Computed density, Drude plasma energy, volume per atom and product of resistivity and mean free path of crystals that contain copper

This table holds 7 crystals that contain copper. Its columns give the density, Drude plasma energy, volume per atom and product of resistivity and mean free path. All values came from PBE calculations in VASP.

```
crystal             density (g/cm³)  Drude plasma energy (eV)  volume per atom (Å³)  resistivity × mean free path (×10⁻¹⁶ Ω m²)
Sc3CuRu2 (P-3m1)              6.626                     3.558                 16.73                                       18.76
NiCu (I4_1/amd)               8.938                     3.707                 11.36                                       12.60
NiCu2Pt (Cmmm)               12.347                     5.558                 12.81                                        7.23
ZnNiCu2 (P4/mmm)              8.650                     5.714                 12.05                                       11.82
AlCu (P4/nmm)                 5.406                     8.616                 13.90                                        7.32
AlCu3 (Cu3Au type)            7.187                     8.794                 12.57                                        7.11
Al3Cu (Cmmm)                  3.962                     9.674                 15.14                                        6.80
```

A larger volume per atom generally went with a lower density. This was a tendency, not a strict rule. Compare NiCu2Pt with ZnNiCu2. The volume per atom of NiCu2Pt was 12.81 Å³, that of ZnNiCu2 was 12.05 Å³. The density came to 12.347 g/cm³ and 8.650 g/cm³. So the density of NiCu2Pt was higher, against the tendency. Why was NiCu2Pt denser than ZnNiCu2 despite its larger volume per atom? Its atoms were heavier on average, 95.22 u against 62.79 u. Density is mean atomic mass divided by volume per atom, so the mass settled it. Of all the crystals, Sc3CuRu2 reached the largest volume per atom: 16.73 Å³. NiCu had the smallest volume per atom: 11.36 Å³. Among the crystals that contain nickel, 3 in all, the volume per atom averaged 12.07 Å³. The remaining crystals averaged 14.59 Å³.